# Computed minimum direct gap, density and volume per atom of selected crystals that contain tellurium

The minimum direct gap, density and volume per atom shown for the following 9 crystals that contain tellurium were obtained by calculation, with r2SCAN50 as the method and VASP as the code. The mean atomic mass comes from the formula of each crystal rather than from the calculations.

\begin{tabular}{lrrrrr}
\hline
crystal & structure & minimum direct gap (eV) & density (g/cm³) & volume per atom (Å³) & mean atomic mass (u) \\
\hline
CdTe & zinc blende & 3.915 & 5.81 & 34.30 & 120.0 \\
ZnTe & zinc blende & 4.803 & 5.68 & 28.20 & 96.5 \\
ZnHg3Te4 & P-43m & 2.587 & 7.53 & 32.48 & 147.2 \\
Hg3PbTe4 & P-43m & 2.957 & 7.36 & 37.20 & 164.9 \\
HgTe & zinc blende & 2.183 & 8.07 & 33.78 & 164.1 \\
BeTe & zinc blende & 6.809 & 5.15 & 22.00 & 68.3 \\
MgHg3Te4 & P-43m & 2.839 & 7.00 & 33.71 & 142.1 \\
CaTe & zinc blende & 6.001 & 3.13 & 44.46 & 83.8 \\
GaHgSbTe & R3m & 2.533 & 7.07 & 30.51 & 129.9 \\
\hline
\end{tabular}

- At 6.809 eV, the minimum direct gap of BeTe is the largest in the set. At the other end is HgTe, with 2.183 eV.
- On the whole, the minimum direct gap and the density move in opposite directions: a larger minimum direct gap mostly goes with a lower density.
- Compare ZnHg3Te4 with GaHgSbTe: the minimum direct gap is 2.587 eV for ZnHg3Te4 and 2.533 eV for GaHgSbTe, so ZnHg3Te4 has the larger minimum direct gap. Its density, however, is higher, 7.53 g/cm³ against 7.07 g/cm³.
- The minimum direct gap drops steadily as one element is replaced by the next heavier member of its group (ZnTe 4.803 eV, CdTe 3.915 eV, HgTe 2.183 eV).